Results for crystals of space group R3m: density, elastic constant C44 and bulk modulus

For 14 crystals of space group R3m I calculated the density, elastic constant C44 and bulk modulus with PET-MAD-S 1.6, using UPET. The results are in the table.

| crystal | density (g/cm³) | C44 (GPa) | bulk modulus (GPa) |
|---|---|---|---|
| Al5Sb2P3 | 3.28 | 32.6 | 65.4 |
| ZnAlAsS | 3.87 | 33.9 | 68.1 |
| Al8Bi4AsP3 | 4.81 | 27.8 | 56.3 |
| Si2Ge7Sn | 4.83 | 33.3 | 63.1 |
| ZrSi4GeN8 | 4.85 | 172.5 | 254.5 |
| Si4Ge3SnC8 | 4.85 | 136.8 | 190.3 |
| GaIn4Sb2P3 | 5.11 | 24.3 | 53.8 |
| Ga6BSb7 | 5.57 | 30.5 | 53.3 |
| Ga3In2As4N | 5.61 | 31.4 | 68.7 |
| TlSiP | 5.89 | 27.7 | 64.2 |
| Ca2AuN | 6.01 | 30.1 | 61.7 |
| Al3Cu3Ag | 6.32 | 45.0 | 104.2 |
| TaRe3Te4S4 | 8.66 | 23.1 | 66.4 |
| HfNb4C2N3 | 9.07 | 158.7 | 268.1 |

The elastic constant C44 ranged from 23.1 GPa for TaRe3Te4S4 up to 172.5 GPa for ZrSi4GeN8. There was a general tendency for a higher elastic constant C44 to go with a higher bulk modulus. One exception was Ga6BSb7: its elastic constant C44 was higher than that of TaRe3Te4S4 (30.5 GPa against 23.1 GPa), yet its bulk modulus was lower (53.3 GPa against 66.4 GPa). Averaged over the 3 crystals that contain germanium, the elastic constant C44 was 114.2 GPa. For the others the mean was 42.3 GPa.